**Minimum direct gaps in a set of crystals that contain bismuth**

For 13 crystals that contain bismuth, the minimum direct gaps were calculated with HSE06 using VASP, and the results are collected in the table below. Prior to these calculations, all structures had been relaxed using PBEsol. The mean atomic mass is not a calculated result but follows directly from the chemical formula.

| crystal | minimum direct gap (eV) | mean atomic mass (u) |
|---|---|---|
| Sr3BiAs (Pm-3m) | 0.2 | 109.35 |
| BiO2 (C2/c) | 2.2 | 80.33 |
| K2AuBiI6 (Fm-3m) | 1.6 | 124.55 |
| Cs2AgBiF6 (Fm-3m) | 5.1 | 69.67 |
| LuCuBiI (P3m1) | 0.2 | 143.60 |
| Cs2CuBiCl6 (Fm-3m) | 3.1 | 75.10 |
| Cs2NaBiF6 (Fm-3m) | 6.7 | 61.18 |
| Bi2O3 (P31c) | 2.5 | 93.19 |
| BiP (R3m) | 0.4 | 119.98 |
| NbBiO4 (Cmmm) | 2.2 | 60.98 |
| RbBiTe2 (P6_3/mmc) | 1.9 | 137.41 |
| Sc2BiBrO4 (P4/mmm) | 3.6 | 55.35 |
| B3BiAs2 (P3m1) | 1.4 | 65.21 |

On balance, a larger minimum direct gap goes with a lower mean atomic mass in this set. One departure from the trend involves Bi2O3 and B3BiAs2. The minimum direct gap is 2.5 eV for Bi2O3 and 1.4 eV for B3BiAs2, whereas the mean atomic mass is 93.19 u and 65.21 u respectively, so the mean atomic mass of Bi2O3 is higher despite its larger minimum direct gap. Likewise, Cs2AgBiF6 has a larger minimum direct gap than NbBiO4 (5.1 eV and 2.2 eV respectively), whereas its mean atomic mass, at 69.67 u, is higher than that of NbBiO4, at 60.98 u. Splitting the table, the 3 entries that contain caesium average 5.0 eV in minimum direct gap, compared with 1.6 eV for the others.